### Crystals that contain carbon, calculated density and volume per atom

The following table contains calculated values of the density and volume per atom for 8 crystals that contain carbon. The calculations were carried out in GPAW 26.7.0 with PBE.

```
crystal   structure  density (g/cm³)  volume per atom (Å³)
ZrTaAlC3       Imm2             8.11                 11.44
Ge2C          I-4m2             5.58                 15.61
Zn5TeC2       P-62m             5.87                 16.93
HfAlC2         R-3m             8.35                 11.40
ZrTa2C3        Immm            11.54                 11.73
GeSnC2         P3m1             6.24                 14.32
SiCO4        P4/nbm             4.14                  6.96
TaNb3C4       Pm-3m             9.39                 11.22
```

No clear relation between the density and the volume per atom is seen in this table. The density follows from two quantities, the mean atomic mass and the volume per atom. Their quotient, taken with u and Å³ and multiplied by 1.6605, is the density in g/cm³.